### Calculated shear modulus and volume per atom for a set of crystals that contain silicon

This table gives calculated values of the shear modulus and volume per atom for 12 crystals that contain silicon. The calculations used PET-MAD-S 1.6 and were carried out in UPET. The mean atomic mass given in the table is not a result of the calculations. It follows directly from the chemical formula.

```
crystal    structure  shear modulus (GPa)  volume per atom (Å³)  mean atomic mass (u)
SiCN2         Pmn2_1                  156                  8.91                  17.0
SiO2        P4_12_12                   41                 14.37                  20.0
Si3N4           P31c                  138                 10.43                  20.0
Si2C           P-3m1                   72                 13.11                  22.7
Si12GeC3       I-4m2                   71                 16.09                  27.9
Mg2SiSnN4         Pc                   84                 12.25                  31.4
SiSnC2        P6_3mc                  121                 13.16                  42.7
SiSn2N4       P2_1/m                   47                 14.45                  45.9
SrSi2         P4_332                   25                 23.25                  47.9
TiNbSi2       P4/mmm                   48                 16.52                  49.2
Si8GeSn6C       Amm2                   37                 23.58                  63.8
WMoSi4          C2/m                  176                 13.31                  65.4
```

A higher shear modulus is, for the most part, accompanied by a smaller volume per atom. A counterexample is provided by WMoSi4 and Mg2SiSnN4. With a shear modulus of 176 GPa, WMoSi4 exceeds the 84 GPa of Mg2SiSnN4 in this respect, yet its volume per atom is larger: 13.31 Å³, as opposed to 12.25 Å³ for Mg2SiSnN4. In the comparison of Si12GeC3 with SiO2, the expected relation is again not observed: Si12GeC3 shows the higher shear modulus (71 GPa versus 41 GPa), and yet its volume per atom of 16.09 Å³ is larger than the value of 14.37 Å³ for SiO2. The highest shear modulus in the table belongs to WMoSi4, with 176 GPa. The lowest shear modulus is that of SrSi2, with 25 GPa.